The following table gives distance to the site's neighbours, substitution energy and change in volume per atom for each of 13 aluminium-doped crystals, as calculated at the HSE06 level in the unnamed plane-wave code.

| crystal | crystal structure | defect | mean distance to neighbours (Å) | substitution energy (eV) | change in volume (%) |
|---|---|---|---|---|---|
| YB4 | P4/mbm | Al-doped, cell of 40 atoms | 1.9516 | 5.3 | 4.23 |
| W2B | I4/mcm | Al-doped, cell of 24 atoms | 2.4543 | 2.2 | 2.90 |
| Ba5Ga5Sn | P-6m2 | Al-doped, cell of 44 atoms | 3.5252 | 1.9 | 0.18 |
| Ru2B3 | P6_3/mmc | Al-doped, cell of 40 atoms | 2.3098 | 1.5 | 2.44 |
| Ti5Si3 | P6_3/mcm | Al-doped, cell of 48 atoms | 2.7336 | 1.5 | 0.54 |
| Zr5Si3 | P6_3/mcm | Al-doped, cell of 48 atoms | 2.9439 | 1.3 | 0.53 |
| Sb | R-3m | Al-doped, cell of 32 atoms | 3.0261 | 0.2 | -0.98 |
| Ti2GaN | P6_3/mmc | Al-doped, cell of 32 atoms | 2.8813 | 0.1 | 0.14 |
| Mg2Pd3Si | R-3m | Al-doped, cell of 24 atoms | 2.4916 | 0.1 | 0.83 |
| W | bcc | Al-doped, cell of 32 atoms | 2.7643 | 0.0 | -0.29 |
| YSi2 | I4_1/amd | Al-doped, cell of 30 atoms | 2.3946 | -0.3 | 0.68 |
| Pd9Sn2Bi | P4/mmm | Al-doped, cell of 24 atoms | 2.7818 | -0.6 | -1.52 |
| GeSn2Te4 | P-1 | Al-doped, cell of 35 atoms | 2.8758 | -0.6 | -0.53 |

There is a general tendency for the change in volume per atom to be larger in crystals whose substitution energy is higher. Not every pair follows the rule. For Al-doped Ba5Ga5Sn the substitution energy is 1.9 eV and for Al-doped Mg2Pd3Si it is 0.1 eV, yet the change in volume per atom of Al-doped Ba5Ga5Sn (0.18 %) is smaller than that of Al-doped Mg2Pd3Si (0.83 %). Among the entries, 3 contain boron. Their mean substitution energy is 3.0 eV, compared with 0.4 eV for the rest.